Using the unnamed code with r2SCAN, we computed change in volume per atom, density of states near the Fermi level, distance to the site's neighbours and substitution energy for 9 silicon-doped crystals. The values follow.

```
crystal     crystal structure                      defect  change in volume (%)  DOS within 0.4 eV of the Fermi level (states/eV per atom)  mean distance to neighbours (Å)  substitution energy (eV)
Ga3BSbP3                 Pmm2  Si-doped, cell of 32 atoms                -0.007                                                      0.078                            2.261                     0.578
Al6Ni2CuPt               P3m1  Si-doped, cell of 30 atoms                -0.696                                                      0.197                            2.400                     0.515
Al5Mo                    R-3c  Si-doped, cell of 48 atoms                -0.412                                                      0.268                            2.759                     0.748
TiAl3              Cu3Au type  Si-doped, cell of 64 atoms                -0.298                                                      0.508                            2.773                     0.504
Ba6Bi3O2               I4/mmm  Si-doped, cell of 33 atoms                -1.083                                                      0.652                            3.575                     2.432
Cr23C6                  Fm-3m  Si-doped, cell of 29 atoms                 3.765                                                      0.826                            2.258                     1.851
La4BiSb                  I4mm  Si-doped, cell of 30 atoms                -0.832                                                      1.093                            3.287                     1.557
V3Ge                    Pm-3n  Si-doped, cell of 32 atoms                -0.430                                                      1.187                            2.609                    -0.519
Rh                        fcc  Si-doped, cell of 27 atoms                -0.457                                                      1.266                            2.645                    -1.409
```

The distance to the site's neighbours spans from 2.258 Å for Si-doped Cr23C6 to 3.575 Å for Si-doped Ba6Bi3O2. A larger distance to the site's neighbours mostly goes with a smaller change in volume per atom. An exception: Si-doped TiAl3 has the larger distance to the site's neighbours (2.773 Å against 2.400 Å for Si-doped Al6Ni2CuPt) but a larger change in volume per atom (-0.298 % against -0.696 %). With almost equal distances to the site's neighbours of 2.261 Å and 2.258 Å, Si-doped Ga3BSbP3 and Si-doped Cr23C6 still differ clearly in change in volume per atom: -0.007 % against 3.765 %. The defects are neutral, and their energies are for atoms exchanged with the pure elements.